The values in the following table are density of states near the Fermi level, change in volume per atom and distance to the site's neighbours for 10 zinc-doped crystals, all computed with r2SCAN in the unnamed code.

```
crystal   crystal structure                      defect  DOS within 0.4 eV of the Fermi level (states/eV per atom)  change in volume (%)  mean distance to neighbours (Å)
Sc9Al3O2              P-3m1  Zn-doped, cell of 28 atoms                                                      0.830                  −0.4                           3.1024
TiAu                 P4/nmm  Zn-doped, cell of 32 atoms                                                      0.527                  −0.5                           2.9646
Ti3AlC                Pm-3m  Zn-doped, cell of 40 atoms                                                      0.612                  −0.2                           2.9387
Ag                 P6_3/mmc  Zn-doped, cell of 36 atoms                                                      0.241                  −0.5                           2.8706
Ti10Ga6C              P-31m  Zn-doped, cell of 51 atoms                                                      0.861                   0.0                           2.8323
Nb4Al3               P6/mmm  Zn-doped, cell of 28 atoms                                                      0.728                  −0.4                           2.8058
GaFe3            Cu3Au type  Zn-doped, cell of 32 atoms                                                      0.485                   0.0                           2.5697
AlGaW2B2               Amm2  Zn-doped, cell of 30 atoms                                                      0.189                   0.0                           2.3060
WN                  WC type  Zn-doped, cell of 36 atoms                                                      0.430                   0.0                           2.2493
Mn3N2                I4/mmm  Zn-doped, cell of 40 atoms                                                      0.290                   0.1                           2.1968
```

- In most pairs of crystals, the one with the larger distance to the site's neighbours has the smaller change in volume per atom.
- The tendency does not hold for Zn-doped Sc9Al3O2 and Zn-doped Ag. Although Zn-doped Sc9Al3O2 has the larger distance to the site's neighbours, 3.1024 Å compared with 2.8706 Å, its change in volume per atom of −0.4 % is larger than the −0.5 % of Zn-doped Ag.
- The 3 crystals that contain titanium have a mean distance to the site's neighbours of 2.9119 Å, the others one of 2.5858 Å.
- The distance to the site's neighbours is largest for Zn-doped Sc9Al3O2, with 3.1024 Å, and smallest for Zn-doped Mn3N2, with 2.1968 Å.
- Although Zn-doped TiAu and Zn-doped Ti3AlC share nearly the same distance to the site's neighbours (2.9646 Å, 2.9387 Å), they differ clearly in change in volume per atom (−0.5 %, −0.2 %).